## Density and volume per atom for a set of crystals of two elements

Given: the density and volume per atom of 12 crystals of two elements, as calculated with PBEsol in VASP 6.6.1. The mean atomic mass is not a calculated result. It follows from the formula.

```
crystal,structure,density (g/cm³),mean atomic mass (u),volume per atom (Å³)
ZrCd3,Cu3Au type,8.682,107,20.5
ZnCu3,Pmmm,8.977,64,11.8
Co4Ag,C2,9.694,69,11.8
In2Au3,C2/m,14.059,164,19.4
NbV,CsCl type,7.822,72,15.3
Ta2N3,P-3m1,13.078,81,10.3
NiHg3,P6_3/mmc,14.932,165,18.4
CoIr,P-6m2,16.629,126,12.5
MnFe,P4/mmm,9.125,55,10.1
Mn3Al,Cu3Au type,6.868,48,11.6
Cu2Ru,antifluorite,8.398,76,15.0
Ga2Re,P6_3/mmc,11.396,109,15.8
```

ZrCd3 has the largest volume per atom in the table, 20.5 Å³. MnFe has the smallest volume per atom, 10.1 Å³. Where the volume per atom is larger, the mean atomic mass tends to be higher as well. The tendency does not hold for ZnCu3 against Ta2N3. With a volume per atom of 11.8 Å³ against 10.3 Å³, ZnCu3 still has a mean atomic mass of 64 u, which is lower than the 81 u of Ta2N3. Likewise, ZrCd3 has a larger volume per atom than NiHg3, 20.5 Å³ compared with 18.4 Å³, and still its mean atomic mass is lower, 107 u compared with 165 u.